The table below lists the density of states near the Fermi level and work function of 13 films that contain gold. All values were calculated with HSE06 using the unnamed plane-wave code. The crystal structures were relaxed beforehand with PBEsol, a different method from the one used for these values.

```
crystal,crystal structure,film,DOS within 0.2 eV of the Fermi level (states/eV per atom),work function (eV)
Ag4Au2Pd21(10-11),–,"11 Å, Au at the surface",0.9,5.11
In3Ag5Au(110),–,"12 Å, In at the surface",0.3,3.92
Sr3Zn3Ag4Au11(100),–,"11 Å, Ag at the surface",0.3,3.98
Nb2Au3(110),I4/mmm,8.1 Å,0.7,4.40
YCuAuSi2(100),–,"8 Å, Au at the surface",0.3,4.35
CuAu3(311),Cu3Au type,7.2 Å,0.2,4.83
Y5AuTe4(001),–,"9 Å, Y at the surface",0.6,3.08
Y5Sc10Au3Te12(001),–,"9 Å, Sc at the surface",0.5,3.20
Mg3Au2B10(10-11),–,"11 Å, Au at the surface",0.1,4.41
Ag8Au(110),–,"12 Å, Ag at the surface",0.3,4.12
InAu3BiSb(010),P2_1/m,4.1 Å,0.3,4.39
Y3Ga3Au2Pt4(10-10),–,"11 Å, Au at the surface",0.4,3.64
Cu3Ag5Au(110),–,"12 Å, Cu at the surface",0.3,4.12
```

The work function of Ag4Au2Pd21(10-11), 5.11 eV, is the largest in the table, while that of Y5AuTe4(001), 3.08 eV, is the smallest. If we compare the density of states near the Fermi level with the work function, no clear pattern appears in this set of crystals.